None of the numbers in this table were measured. They are the elastic constant C11, maximum zone-centre phonon frequency without LO shift, density and elastic constant C13 of 8 crystals that contain germanium, computed with PET-OMAD-S in UPET.

| crystal | C11 (GPa) | max. phonon at Γ, no LO shift (cm⁻¹) | density (g/cm³) | C13 (GPa) |
|---|---|---|---|---|
| GePbSeS (R3m) | 76 | 201.7 | 6.867 | 35.43 |
| Ge4SnPb (P3m1) | 80 | 247.6 | 6.172 | 28.76 |
| Ge7C (P3m1) | 128 | 610.3 | 5.425 | 39.94 |
| ZrGeO4 (I-4m2) | 300 | 710.9 | 5.083 | 135.10 |
| Si2GeSnC2 (I-4m2) | 204 | 631.0 | 4.927 | 94.01 |
| MgGeO2 (R-3m) | 264 | 506.6 | 4.771 | 50.88 |
| SrMg2InGe (I4mm) | 66 | 248.6 | 4.310 | 27.66 |
| Si13Ge (R3) | 160 | 501.2 | 2.570 | 45.09 |

No crystal here exceeds ZrGeO4 in elastic constant C13, which reaches 135.10 GPa, and none falls below SrMg2InGe, at 27.66 GPa. As a rule of thumb, the elastic constant C13 follows the elastic constant C11 here. A crystal whose elastic constant C11 is higher mostly has an elastic constant C13 that is higher. The tendency does not hold everywhere. Compared with GePbSeS, Ge4SnPb has a higher elastic constant C11 (80 GPa against 76 GPa) but a lower elastic constant C13 (28.76 GPa against 35.43 GPa).